For 18 crystals that contain tantalum, formation energy, density and mean nearest-neighbour distance were calculated with SevenNet-0, using SevenNet 0.13.0.

```json
[
  {"crystal": "LaTaO4", "structure": "C2/m", "formation energy (eV/atom)": -3.202, "density (g/cm³)": 6.3, "mean nearest-neighbour distance (Å)": 2.01},
  {"crystal": "Ba2LaTaO6", "structure": "Pmm2", "formation energy (eV/atom)": -3.044, "density (g/cm³)": 6.1, "mean nearest-neighbour distance (Å)": 2.16},
  {"crystal": "Sr2LaTaO6", "structure": "Pmm2", "formation energy (eV/atom)": -3.019, "density (g/cm³)": 5.5, "mean nearest-neighbour distance (Å)": 2.11},
  {"crystal": "BaTaO3", "structure": "cubic perovskite", "formation energy (eV/atom)": -2.914, "density (g/cm³)": 8.6, "mean nearest-neighbour distance (Å)": 2.24},
  {"crystal": "RbLiTa2O6", "structure": "Pmm2", "formation energy (eV/atom)": -2.642, "density (g/cm³)": 6.9, "mean nearest-neighbour distance (Å)": 2.04},
  {"crystal": "TaCdO3", "structure": "cubic perovskite", "formation energy (eV/atom)": -2.021, "density (g/cm³)": 8.7, "mean nearest-neighbour distance (Å)": 2.18},
  {"crystal": "Hf2Ti2TaN5", "structure": "R3m", "formation energy (eV/atom)": -1.622, "density (g/cm³)": 10.9, "mean nearest-neighbour distance (Å)": 2.18},
  {"crystal": "Y2TaP3O", "structure": "Immm", "formation energy (eV/atom)": -1.415, "density (g/cm³)": 5.5, "mean nearest-neighbour distance (Å)": 2.42},
  {"crystal": "Ti2Ta2PN3", "structure": "I4/mmm", "formation energy (eV/atom)": -1.094, "density (g/cm³)": 9.5, "mean nearest-neighbour distance (Å)": 2.19},
  {"crystal": "Li2TaNbP2Cl2", "structure": "P-6m2", "formation energy (eV/atom)": -0.824, "density (g/cm³)": 5.4, "mean nearest-neighbour distance (Å)": 2.52},
  {"crystal": "K2TaVS6", "structure": "P4/mmm", "formation energy (eV/atom)": -0.805, "density (g/cm³)": 3.8, "mean nearest-neighbour distance (Å)": 2.56},
  {"crystal": "Ta3AsP2", "structure": "Imm2", "formation energy (eV/atom)": -0.747, "density (g/cm³)": 11.3, "mean nearest-neighbour distance (Å)": 2.53},
  {"crystal": "Ti2TaPd3Ge3", "structure": "Amm2", "formation energy (eV/atom)": -0.628, "density (g/cm³)": 9.4, "mean nearest-neighbour distance (Å)": 2.58},
  {"crystal": "Ta2Si", "structure": "I4/mcm", "formation energy (eV/atom)": -0.585, "density (g/cm³)": 13.3, "mean nearest-neighbour distance (Å)": 2.62},
  {"crystal": "TiTa4WC6", "structure": "C2/m", "formation energy (eV/atom)": -0.575, "density (g/cm³)": 13.0, "mean nearest-neighbour distance (Å)": 2.21},
  {"crystal": "TaW", "structure": "P2/m", "formation energy (eV/atom)": -0.163, "density (g/cm³)": 17.7, "mean nearest-neighbour distance (Å)": 2.75},
  {"crystal": "Ta3Au", "structure": "Pm-3n", "formation energy (eV/atom)": -0.067, "density (g/cm³)": 17.0, "mean nearest-neighbour distance (Å)": 2.70},
  {"crystal": "TiTa2", "structure": "P-3m1", "formation energy (eV/atom)": -0.009, "density (g/cm³)": 12.6, "mean nearest-neighbour distance (Å)": 2.79}
]
```

Density ranges from 3.8 g/cm³ for K2TaVS6 to 17.7 g/cm³ for TaW. Where the density is higher, the formation energy is usually higher too. Compare BaTaO3 and K2TaVS6: the density is higher for BaTaO3 (8.6 g/cm³, against 3.8 g/cm³), but the formation energy is lower (-2.914 eV/atom, against -0.805 eV/atom).